### Crystals that contain ruthenium: minimum optical phonon frequency, mean nearest-neighbour distance and Debye temperature

We use GPAW with PBEsol to calculate the minimum optical phonon frequency, mean nearest-neighbour distance and Debye temperature of 15 crystals that contain ruthenium. The table shows the results.

| crystal | structure | min. optical phonon at Γ (cm⁻¹) | mean nearest-neighbour distance (Å) | elastic Debye temperature (K) |
|---|---|---|---|---|
| AlCuRu | half-Heusler | 222.1 | 2.4321 | 203.4 |
| TiTaRu2 | P4/mmm | 129.7 | 2.6599 | 362.4 |
| NiPtRu2 | P-6m2 | 109.8 | 2.5632 | 385.3 |
| TiNbRu2 | P4/mmm | 142.5 | 2.6522 | 418.8 |
| TiAlIrRu | P4mm | 145.1 | 2.6015 | 422.3 |
| Al7Ru | Cmmm | 120.2 | 2.7298 | 429.4 |
| Ti2RuMo | P4/mmm | 147.2 | 2.6627 | 431.5 |
| NiIrRu2 | P-6m2 | 129.1 | 2.5706 | 453.1 |
| TaCoRhRu | Pmmm | 136.7 | 2.6582 | 460.5 |
| RuAs2 | Pnnm | 129.0 | 2.4341 | 478.4 |
| TiAlIrRu | F-43m | 214.2 | 2.6157 | 492.7 |
| RuSi | P2_13 | 161.6 | 2.3867 | 515.9 |
| Al6Ru | R-3 | 142.0 | 2.6953 | 546.6 |
| Al2CoRu | Heusler | 219.3 | 2.5221 | 581.0 |
| VRuN | P4/nmm | 133.1 | 2.0009 | 681.5 |

- We find no clear connection between the mean nearest-neighbour distance and the minimum optical phonon frequency of these crystals.
- Taking the 6 crystals that contain aluminium as one group, we obtain a mean minimum optical phonon frequency of 177.2 cm⁻¹. The other crystals give 135.4 cm⁻¹.
- The mean nearest-neighbour distance is almost the same for TiAlIrRu (P4mm) (2.6015 Å) and TiAlIrRu (F-43m) (2.6157 Å). Their minimum optical phonon frequencies, 145.1 cm⁻¹ and 214.2 cm⁻¹, are clearly different.